## Data set: films that contain tin and their electron affinity and mean nearest-neighbour distance

The electron affinity and mean nearest-neighbour distance of 9 films that contain tin are given below. These values come from calculations with PBEsol in GPAW.

| crystal | crystal structure | film | electron affinity (eV) | mean nearest-neighbour distance (Å) |
|---|---|---|---|---|
| GeSnO4(001) | P2_1/c | 10.2 Å | 6.4 | 1.89 |
| SnSiO4(010) | Cmmm | 6.4 Å | 5.9 | 1.85 |
| ZnSnO3(0001) | R-3 | 14.0 Å | 5.1 | 1.99 |
| HfSnS4(110) | Imma | 5.1 Å | 4.9 | 2.40 |
| Cs2SnCl6(110) | Fm-3m | 11.0 Å | 4.5 | 2.69 |
| GeSn2C(11-20) | R3m | 5.9 Å | 4.2 | 2.19 |
| SnPb2TeSe2(100) | Imm2 | 8.7 Å | 4.0 | 2.84 |
| LuAuSn(110) | half-Heusler | 4.6 Å | 3.7 | 2.75 |
| Mg2Sn(111) | antifluorite | 15.6 Å | 3.2 | 2.88 |

The electron affinity and the mean nearest-neighbour distance are roughly opposed here. A larger electron affinity generally comes with a smaller mean nearest-neighbour distance. GeSnO4(001) and SnSiO4(010) run against this tendency. Although GeSnO4(001) has the larger electron affinity (6.4 eV, compared with 5.9 eV for SnSiO4(010)), its mean nearest-neighbour distance of 1.89 Å is larger than the 1.85 Å of SnSiO4(010).